### Crystals of space group P4/mmm that contain nitrogen and their mean nearest-neighbour distance and density of states near the Fermi level

The table below lists mean nearest-neighbour distance and density of states near the Fermi level for 10 crystals of space group P4/mmm that contain nitrogen, all calculated with r2SCAN in VASP 6.6.1.

```json
[
  {"crystal": "Zn3BN3", "mean nearest-neighbour distance (Å)": 1.74, "DOS within 0.2 eV of the Fermi level (states/eV per atom)": 0.05},
  {"crystal": "V2CN", "mean nearest-neighbour distance (Å)": 2.06, "DOS within 0.2 eV of the Fermi level (states/eV per atom)": 0.64},
  {"crystal": "TiAlN2", "mean nearest-neighbour distance (Å)": 2.07, "DOS within 0.2 eV of the Fermi level (states/eV per atom)": 0.26},
  {"crystal": "TaVN2", "mean nearest-neighbour distance (Å)": 2.14, "DOS within 0.2 eV of the Fermi level (states/eV per atom)": 0.50},
  {"crystal": "KWN2F", "mean nearest-neighbour distance (Å)": 2.16, "DOS within 0.2 eV of the Fermi level (states/eV per atom)": 0.29},
  {"crystal": "ZrNbMo2N4", "mean nearest-neighbour distance (Å)": 2.18, "DOS within 0.2 eV of the Fermi level (states/eV per atom)": 0.63},
  {"crystal": "ZrHfTi2N4", "mean nearest-neighbour distance (Å)": 2.19, "DOS within 0.2 eV of the Fermi level (states/eV per atom)": 0.40},
  {"crystal": "Cd2Cu2N", "mean nearest-neighbour distance (Å)": 2.23, "DOS within 0.2 eV of the Fermi level (states/eV per atom)": 0.36},
  {"crystal": "Na4ReSN2", "mean nearest-neighbour distance (Å)": 2.32, "DOS within 0.2 eV of the Fermi level (states/eV per atom)": 0.18},
  {"crystal": "BaNa2IN", "mean nearest-neighbour distance (Å)": 2.74, "DOS within 0.2 eV of the Fermi level (states/eV per atom)": 0.30}
]
```

Between Zn3BN3, at 1.74 Å, and BaNa2IN, at 2.74 Å, lie all other mean nearest-neighbour distances of the table. In this set, the mean nearest-neighbour distance does not follow the density of states near the Fermi level in any recognizable way.